Worked example with point defects in crystals that contain silicon: distance to the site's neighbours and change in volume per atom

The table below lists the distance to the site's neighbours and change in volume per atom of 11 point defects in crystals that contain silicon, all calculated with PBE in VASP.

```
crystal,crystal structure,defect,mean distance to neighbours (Å),change in volume (%)
PdPtSi2,Cc,6.25% Ga,2.66,0.33
Hf5Si3N,P6_3/mcm,"Zr-doped, cell of 36 atoms",2.77,0.19
Si2Ge3,R3m,5.56% P,2.40,-0.58
Si4SnC5,P3m1,"Nb-doped, cell of 40 atoms",2.05,-0.99
WMo3Si4Ge4,P4mm,"Bi-doped, cell of 24 atoms",2.81,4.24
SiGe3O8,Cmmm,"Al-doped, cell of 24 atoms",1.91,-0.53
Li2Si2O5,Ccc2,"B-doped, cell of 36 atoms",1.48,-2.48
Ti2PdPtSi2,Pmn2_1,"Ga-doped, cell of 24 atoms",2.64,0.83
NbSiC2,P3m1,"N-doped, cell of 36 atoms",1.98,-0.55
Zr2SiGeO8,I-4,"Ta-doped, cell of 24 atoms",2.18,-1.30
Si5Ge4C,I-4m2,10% Ga,2.43,0.71
```

One trend stands out: when the distance to the site's neighbours is larger, the change in volume per atom is in most cases larger too. Exceptions do occur, such as Ta-doped Zr2SiGeO8 compared with Al-doped SiGe3O8. With 2.18 Å against 1.91 Å, Ta-doped Zr2SiGeO8 has the larger distance to the site's neighbours, but its change in volume per atom (-1.30 %) is smaller than that of Al-doped SiGe3O8 (-0.53 %). Even with almost the same distance to the site's neighbours, 2.77 Å for Zr-doped Hf5Si3N and 2.81 Å for Bi-doped WMo3Si4Ge4, these two crystals differ clearly in change in volume per atom, at 0.19 % and 4.24 %.